So far I have finished 16 crystals of space group R3m that contain tin. The table shows their density and mean nearest-neighbour distance, all calculated with PBE in CP2K.

| crystal | density (g/cm³) | mean nearest-neighbour distance (Å) |
|---|---|---|
| TiSnPb2O6 | 8.2 | 2.08 |
| Zn2Sn2C3 | 6.3 | 2.14 |
| Si3Ge3SnC | 4.4 | 2.21 |
| Si3Ge3Sn2C2 | 4.7 | 2.23 |
| HfSnNO | 8.3 | 2.28 |
| Si3Ge4Sn2C | 4.6 | 2.34 |
| Si4Ge7Sn3 | 4.6 | 2.48 |
| SiGe2Sn | 4.7 | 2.50 |
| Si3Ge4Sn3 | 4.6 | 2.54 |
| Si2GeSn2 | 4.5 | 2.56 |
| HfGe2Sn | 6.2 | 2.67 |
| Li2MgGe2Sn | 3.8 | 2.71 |
| SiSn2Pb | 5.7 | 2.73 |
| MgSnSeS | 4.5 | 2.78 |
| GeSnTeSe | 5.8 | 2.88 |
| HgSnTeS | 7.3 | 2.96 |

- I find the highest density for HfSnNO, at 8.3 g/cm³, and the lowest density for Li2MgGe2Sn, at 3.8 g/cm³.
- In this table, the density and the mean nearest-neighbour distance show no clear connection.
- For the 10 entries that contain germanium, I get a mean density of 4.8 g/cm³. The other crystals give a mean of 6.7 g/cm³.
- Zn2Sn2C3 and HfGe2Sn have nearly the same density (6.3 g/cm³ and 6.2 g/cm³), yet their mean nearest-neighbour distance differs clearly, at 2.14 Å against 2.67 Å.